### Calculated minimum direct gap, volume per atom, lattice parameter c and density of crystals of space group Cmmm that contain oxygen

The minimum direct gap, volume per atom, lattice parameter c and density of 11 crystals of space group Cmmm that contain oxygen are listed below. They were computed with SIESTA, using optB88-vdW.

| crystal | minimum direct gap (eV) | volume per atom (Å³) | c (Å) | density (g/cm³) |
|---|---|---|---|---|
| TiSiO4 | 1.062 | 9.356 | 2.8229 | 4.1 |
| Mg3ZnO4 | 3.368 | 9.747 | 3.0243 | 4.3 |
| Zn2SiO4 | 2.089 | 9.958 | 2.9641 | 5.3 |
| Zn2GeO4 | 0.897 | 10.903 | 3.1200 | 5.8 |
| ZrTiO4 | 2.155 | 11.826 | 3.1410 | 4.8 |
| ScTaO4 | 2.432 | 12.052 | 3.1407 | 6.7 |
| Zn2SnO4 | 0.421 | 12.299 | 3.3003 | 6.0 |
| LuTaO4 | 2.538 | 13.047 | 3.2184 | 8.9 |
| YTaO4 | 2.562 | 13.432 | 3.2467 | 6.9 |
| Ta2O5 | 2.721 | 14.043 | 3.8813 | 7.5 |
| LaTaO4 | 2.562 | 15.022 | 3.3215 | 7.1 |

- Of all crystals in the table, Ta2O5 has the largest lattice parameter c, at 3.8813 Å. The smallest lattice parameter c belongs to TiSiO4, at 2.8229 Å.
- Crystals with a larger lattice parameter c mostly have a larger volume per atom as well. There are exceptions.
- Mg3ZnO4 does not fit the pattern when set beside Zn2SiO4. Its lattice parameter c is larger (3.0243 Å against 2.9641 Å). Its volume per atom is smaller (9.747 Å³ against 9.958 Å³).
- For Zn2SnO4 and LaTaO4, the lattice parameter c is nearly the same, 3.3003 Å against 3.3215 Å. The volume per atom differs clearly, 12.299 Å³ against 15.022 Å³.
- The 5 crystals that contain tantalum have a mean lattice parameter c of 3.3617 Å. For the others, the mean is 3.0621 Å.
- Consider ScTaO4 3.1407 Å, YTaO4 3.2467 Å, LaTaO4 3.3215 Å. Only one element changes, going down its group. The lattice parameter c grows each time.